I ran 13 point defects in crystals that contain carbon through VASP at the r2SCAN+rVV10 level. The table gives their change in volume per atom and distance to the site's neighbours.

| crystal | crystal structure | defect | change in volume (%) | mean distance to neighbours (Å) |
|---|---|---|---|---|
| TaNbC2 | P-6m2 | 25% O | -0.696 | 2.1751 |
| HgCN2 | P2_1/c | 25% Zn | -7.827 | 2.0655 |
| Hf6C5N | C2/m | 16.7% Zr | 0.847 | 2.3259 |
| TiSi6C7 | R3m | 16.7% Al | 2.382 | 1.9981 |
| Pb2Se2C | I-4m2 | As-doped, cell of 25 atoms | 3.811 | 2.7813 |
| SiGe2C | Cm | 25% Ga | -2.812 | 2.2232 |
| Si3C | P-4m2 | As-doped, +1.2% biaxial strain in the (001) plane, cell of 32 atoms | -0.216 | 2.3304 |
| C | R-3m | B-doped, cell of 64 atoms | 0.824 | 1.4814 |
| Zr2CN | P4/mmm | 16.7% Hf | -0.865 | 2.3262 |
| W2C | P-31m | S-doped, cell of 27 atoms | 3.038 | 2.3011 |
| Si2GeC | P3m1 | B-doped, cell of 32 atoms | 0.932 | 2.0539 |
| Ti2Te2C | I4/mmm | Sb-doped, cell of 25 atoms | -0.338 | 2.8352 |
| VWCN | R3m | 14.3% O | 0.177 | 2.3479 |

The largest change in volume per atom in the table belongs to As-doped Pb2Se2C (3.811 %). The smallest belongs to HgCN2 with 25% Zn (-7.827 %). There is no clear trend between distance to the site's neighbours and change in volume per atom in these crystals. I split the table. The 4 crystals that contain nitrogen average -1.917 % in change in volume per atom. The remaining ones average 0.769 %. A similar distance to the site's neighbours doesn't mean a similar change in volume per atom. HgCN2 with 25% Zn has 2.0655 Å and B-doped Si2GeC has 2.0539 Å, yet their changes in volume per atom are -7.827 % and 0.932 %.